### Computed ionisation energy, minimum direct gap and electron affinity of films with (110) faces

Below are 9 films with (110) faces. Their ionisation energy, minimum direct gap and electron affinity come from RPBE calculations carried out in SIESTA. The structures used here had first been relaxed with PBEsol.

| crystal | crystal structure | film | ionisation energy (eV) | minimum direct gap (eV) | electron affinity (eV) |
|---|---|---|---|---|---|
| ZrHfO4(110) | I4_1/a | 5.4 Å | 5.0 | 2.90 | 2.1 |
| ScN(110) | rock salt | 6.3 Å | 2.9 | 1.13 | 2.0 |
| BN(110) | zinc blende | 3.8 Å | 6.1 | 0.66 | 5.6 |
| BaZnF4(110) | Cmc2_1 | 4.0 Å | 6.6 | 5.74 | 0.9 |
| SiO2(110) | – | 9 Å, O at the surface | 7.6 | 3.43 | 4.2 |
| ScPO4(110) | I4_1/amd | 7.0 Å | 7.6 | 4.13 | 3.4 |
| TiO2(110) | C2/m | 7.1 Å | 7.1 | 2.94 | 4.3 |
| CuBr(110) | zinc blende | 7.9 Å | 5.3 | 1.57 | 3.7 |
| AlN(110) | zinc blende | 6.2 Å | 5.6 | 2.87 | 3.0 |

Of all entries, BaZnF4(110) has the largest minimum direct gap (5.74 eV) and BN(110) has the smallest (0.66 eV). Crystals with a larger minimum direct gap mostly have a higher ionisation energy as well. The tendency does not hold for ZrHfO4(110) and BN(110). Although ZrHfO4(110) has the larger minimum direct gap, 2.90 eV compared with 0.66 eV, its ionisation energy of 5.0 eV is lower than the 6.1 eV of BN(110).